Calculated values of defect formation energy, maximum shift of a host atom and outward shift of the neighbours are given for 14 point defects in crystals that contain gallium. All calculations were carried out in SevenNet 0.13.0 at the SevenNet-0 level.

\begin{tabular}{lrrrrr}
\hline
crystal & crystal structure & defect & defect formation energy (eV) & max. shift of a host atom (Å) & mean outward shift of neighbours (Å) \\
\hline
Al3GaB2As6 & Cm & As vacancy (site 2 of 6), cell of 35 atoms & 2.1 & 0.540 & -0.5 \\
Ga2In2AsP3 & Pmm2 & In vacancy (next to 2 As and 2 P), cell of 31 atoms & 2.0 & 0.510 & -0.4 \\
Al4GaAsP4 & Cm & P vacancy (site 1 of 4), cell of 29 atoms & 3.7 & 0.349 & -0.3 \\
GaInSb2 & R3m & Ga vacancy, cell of 27 atoms & 1.2 & 0.316 & -0.2 \\
GaCuSiSe4 & I-4 & Cu vacancy, cell of 34 atoms & 0.3 & 0.114 & -0.1 \\
Al3GaO6 & R3 & O vacancy (site 1 of 2), cell of 39 atoms & 5.9 & 0.614 & -0.1 \\
InGaZnO4 & Imma & Zn-on-In antisite, cell of 28 atoms & 1.5 & 0.075 & 0.0 \\
Ga2InAs3 & Pm & Ga-on-As antisite (site 3 of 6), cell of 24 atoms & 1.1 & 0.111 & 0.0 \\
AlGa3P4 & Pmm2 & Al-on-Ga antisite (site 2 of 2), cell of 32 atoms & -0.5 & 0.014 & 0.0 \\
Al3Ga2Sb5 & Imm2 & Al-on-Ga antisite, cell of 30 atoms & -0.1 & 0.005 & 0.0 \\
AlGaInAs3 & Cm & In-on-Ga antisite (site 2 of 2), cell of 24 atoms & 0.3 & 0.132 & 0.1 \\
YSc2Ga2N5 & R-3m & N vacancy (next to 3 Ga and 3 Sc), cell of 29 atoms & 2.5 & 0.176 & 0.1 \\
ZnGa2O4 & spinel & Ga vacancy, cell of 27 atoms & 8.8 & 0.210 & 0.2 \\
GaInSbP & P3m1 & Sb-on-P antisite, −2.4\% biaxial strain in the (0001) plane, cell of 36 atoms & 0.5 & 0.266 & 0.2 \\
\hline
\end{tabular}

- A tendency is seen for the maximum shift of a host atom to be larger where the defect formation energy is higher.
- An exception to this tendency is the Ga vacancy in ZnGa2O4: its defect formation energy is higher than that of the As vacancy in Al3GaB2As6 (8.8 eV against 2.1 eV), yet its maximum shift of a host atom is smaller (0.210 Å against 0.540 Å).
- An additional exception is observed when the Zn-on-In antisite in InGaZnO4 is compared with the In-on-Ga antisite in AlGaInAs3. The defect formation energy of the Zn-on-In antisite in InGaZnO4 is higher (1.5 eV against 0.3 eV), whereas its maximum shift of a host atom (0.075 Å) is smaller than that of the In-on-Ga antisite in AlGaInAs3 (0.132 Å).
- When the table is divided into the 3 crystals that contain oxygen and the rest, mean values of the defect formation energy of 5.4 eV and 1.2 eV are found.